Here are 12 point defects in crystals that contain nickel with their maximum atomic spin moment and defect formation energy. None of these numbers were measured. They come from PBEsol calculations run in the unnamed code.

| crystal | crystal structure | defect | max. spin moment of an atom (μB) | defect formation energy (eV) |
|---|---|---|---|---|
| CeGaNi2As | I4mm | Ce vacancy, cell of 24 atoms | 0.3 | 4.144 |
| Al6Co3NiRu2 | Pmmm | C interstitial, cell of 25 atoms | 0.2 | 2.813 |
| Th2Ni17 | P6_3/mmc | Th vacancy (20-fold site), cell of 37 atoms | 0.6 | 6.278 |
| NaNiO2 | C2/m | O vacancy, cell of 35 atoms | 0.9 | 2.319 |
| CoNiCu | P3m1 | Co-on-Ni antisite, cell of 27 atoms | 1.7 | 0.040 |
| Mn2Ni5Pt | P4/mmm | Pt vacancy, cell of 31 atoms | 3.2 | 2.564 |
| MnFeNiPt | P4mm | Pt vacancy, cell of 31 atoms | 3.4 | 2.530 |
| FeNi6Pt | P4/mmm | Ni vacancy (next to 8 Ni and 4 Pt), cell of 31 atoms | 2.8 | 1.450 |
| FeNiPt2 | P4/mmm | Pt vacancy, cell of 31 atoms | 3.2 | 2.126 |
| NiPd | C2/m | Pd-on-Ni antisite (next to 7 Ni and 5 Pd), cell of 24 atoms | 0.8 | −0.001 |
| FeNi | Fmmm | Ni vacancy (next to 6 Fe and 6 Ni), cell of 31 atoms | 2.7 | 2.024 |
| NiCu | R-3m | Ni vacancy, cell of 31 atoms | 0.2 | 1.696 |

Knowing the defect formation energy of a crystal in this table tells you little about its maximum atomic spin moment. The 4 crystals that contain platinum have a mean maximum atomic spin moment of 3.1 μB. The others average 0.9 μB.

These are neutral defects. The energies count atoms as coming from, or going to, the pure elements.